## Crystals that contain praseodymium and their calculated net spin moment per atom outside the frozen 4f shells, formation energy and volume per atom

Below are the net spin moment per atom outside the frozen 4f shells, formation energy and volume per atom of 10 crystals that contain praseodymium. They were calculated with PBE. The program was VASP.

| crystal | net moment per atom, without frozen 4f (μB) | formation energy (eV/atom) | volume per atom (Å³) |
|---|---|---|---|
| PrCoBi (Pnma) | 0.117 | -0.34 | 23.1 |
| Pr2CrC2 (Pnma) | 0.081 | -0.10 | 18.0 |
| PrCr2B2 (Fddd) | 0.216 | -0.01 | 14.2 |
| PrMg2In2Fe (P-62m) | 0.344 | -0.12 | 22.6 |
| Pr4MgCo (F-43m) | 0.000 | -0.09 | 29.1 |
| PrFeNi3B (P6/mmm) | 0.000 | -0.30 | 13.2 |
| Pr3Ni4PdSi (Imma) | 0.000 | -0.49 | 18.5 |
| PrDy3CoS7 (Cm) | 0.250 | -1.94 | 22.4 |
| PrFe4Si2 (Pnma) | 1.145 | -0.21 | 15.1 |
| Pr2Ni8As (Amm2) | 0.003 | -0.39 | 14.9 |

No crystal in the table has a formation energy above that of PrCr2B2, which is -0.01 eV/atom. None has a formation energy below that of PrDy3CoS7, which is -1.94 eV/atom. No clear link between the formation energy and the net spin moment per atom outside the frozen 4f shells appears in this table. The 3 crystals that contain cobalt have a mean formation energy of -0.79 eV/atom. The remaining crystals have a mean of -0.23 eV/atom.

Not every crystal here has necessarily been made. The calculations cannot tell us which ones can be. Some exist only on paper.